# Computed Fermi velocity and density of states near the Fermi level of crystals of two elements

For 11 crystals of two elements, the Fermi velocity and density of states near the Fermi level given below were calculated with PW91 using VASP. All structures had been relaxed with PBE prior to the calculations reported here. Unlike the other columns, the mean atomic mass derives from the formula rather than from the calculations.

```
crystal    structure  mean Fermi velocity (×10⁵ m/s)  mean atomic mass (u)  DOS within 0.2 eV of the Fermi level (states/eV per atom)
AgAu            R-3m                          13.392                   152                                                        0.3
Pt2Si         I4/mmm                          10.483                   139                                                        0.3
Ag3Au     Cu3Au type                          10.491                   130                                                        0.3
CoIr            R-3m                           3.800                   126                                                        1.5
TaS          WC type                           6.297                   107                                                        0.6
RhRu            R-3m                           5.946                   102                                                        1.1
Pd2Si         I4/mmm                           7.134                    80                                                        0.4
Ti3Mo          Fm-3m                           2.907                    60                                                        2.1
ZrN        rock salt                          10.056                    53                                                        0.3
NbC      zinc blende                           5.266                    52                                                        0.5
NiSi            Pmmn                           5.746                    43                                                        0.3
```

The Fermi velocity is highest for AgAu, with 13.392 ×10⁵ m/s, and lowest for Ti3Mo, with 2.907 ×10⁵ m/s. Crystals with a higher Fermi velocity generally have a lower density of states near the Fermi level. One departure from the trend concerns Pd2Si and NiSi. The Fermi velocity is 7.134 ×10⁵ m/s for Pd2Si and 5.746 ×10⁵ m/s for NiSi, while the density of states near the Fermi level is 0.4 states/eV per atom and 0.3 states/eV per atom respectively, so the density of states near the Fermi level of Pd2Si is higher. Likewise, RhRu and NbC do not follow the pattern. With 5.946 ×10⁵ m/s, RhRu has the higher Fermi velocity of the two, compared with 5.266 ×10⁵ m/s for NbC, yet the density of states near the Fermi level of RhRu (1.1 states/eV per atom) is higher than that of NbC (0.5 states/eV per atom).